### Volume per atom and effective electron mass across crystals that contain hydrogen

Below are calculated volume per atom and effective electron mass for 13 crystals that contain hydrogen. Method: PBEsol, program: VASP.

```
crystal,structure,volume per atom (Å³),electron mass (mₑ)
RbCuH2O2,C2,15.45,0.758
Ba2HI2F,P2_1/m,27.54,0.599
CsCaH3,cubic perovskite,18.75,0.432
AlGa3H12,R-3m,12.02,0.313
TiCdH2O4,Pm,9.44,1.600
BaGeH2O4,I-42d,12.52,0.424
CsNaMnH6,F-43m,15.77,2.670
NaCuH2S2,Pm,15.64,0.323
Li8PH2N,I-4,11.75,0.404
Ag2H6SeSO10,P1,11.38,0.610
CaH2CS3Cl,C2/m,18.85,0.643
LiH2IO,Cmcm,14.75,0.320
CdHClO,P6_3mc,14.85,0.300
```

Volume per atom and effective electron mass don't follow each other in any obvious way here.